Listed below are the band gaps of 10 crystals that contain lutetium, as obtained from calculations at the optB88-vdW level with SIESTA. The calculations were performed on structures that had been relaxed with PBE beforehand. Unlike the other columns, the mean atomic mass is not a result of the calculations but is obtained from the formula of each crystal.

| crystal | structure | mean atomic mass (u) | band gap (eV) |
|---|---|---|---|
| LuCuPF | R3m | 72.1 | 0.168 |
| Lu2In3N5 | Immm | 76.4 | 0.171 |
| Lu2PN | P4/mmm | 98.7 | 0.000 |
| LaLuSc2Al4O12 | C2/m | 35.2 | 3.660 |
| LuYO3 | P-3m1 | 62.4 | 4.077 |
| LuScAl2O6 | P-3m1 | 37.0 | 3.929 |
| LuScO3 | P-3m1 | 53.6 | 3.538 |
| LaLuAl2O6 | P4/mmm | 46.4 | 3.228 |
| Lu2Al3Fe | R-3m | 81.1 | 0.000 |
| LuAuPF | R3m | 105.5 | 0.000 |

An inverse relation between mean atomic mass and band gap is apparent. Crystals whose mean atomic mass is higher generally have a smaller band gap, though not in every case. An exception is LuYO3. Its mean atomic mass (62.4 u) is higher than that of LaLuSc2Al4O12 (35.2 u), yet its band gap, 4.077 eV, is larger than the 3.660 eV of LaLuSc2Al4O12. Taking separately the 5 crystals that contain oxygen, one finds a mean band gap of 3.686 eV for them and of 0.068 eV for the rest.